**Results of a calculation of surface energy, work function and net spin moment per atom for films that contain ruthenium**

We calculated the surface energy, work function and net spin moment per atom of 6 films that contain ruthenium with PBEsol as implemented in Quantum ESPRESSO, and the table that follows reports the values obtained.

| crystal | crystal structure | film | surface energy (J/m²) | work function (eV) | net moment per atom (μB) |
|---|---|---|---|---|---|
| CoRu3(100) | Imm2 | 5.3 Å | 3.497 | 4.59 | 0.4 |
| AlCoRu(100) | I4mm | 7.1 Å | 2.838 | 4.40 | 0.5 |
| Fe2Ni3Ru(110) | P4/mmm | 5.3 Å | 2.759 | 4.79 | 1.3 |
| Co5Ru(100) | C2/m | 18.3 Å | 2.624 | 5.16 | 1.4 |
| Fe2PdRu(110) | P4/mmm | 4.2 Å | 2.157 | 4.84 | 1.9 |
| TiRuO4(100) | Cmmm | 9.7 Å | 1.172 | 5.80 | 0.1 |

The surface energy spans a range from 1.172 J/m² for TiRuO4(100) up to 3.497 J/m² for CoRu3(100). As a rule, though not without exceptions, the crystals with a larger work function are those with a lower surface energy. An exception to the trend appears when CoRu3(100) is compared with AlCoRu(100). The work function of CoRu3(100), 4.59 eV, is larger than that of AlCoRu(100), 4.40 eV, and still its surface energy is higher, 3.497 J/m² against 2.838 J/m². If only the 3 crystals that contain cobalt are considered, the average surface energy is 2.986 J/m², whereas the other crystals give an average of 2.029 J/m².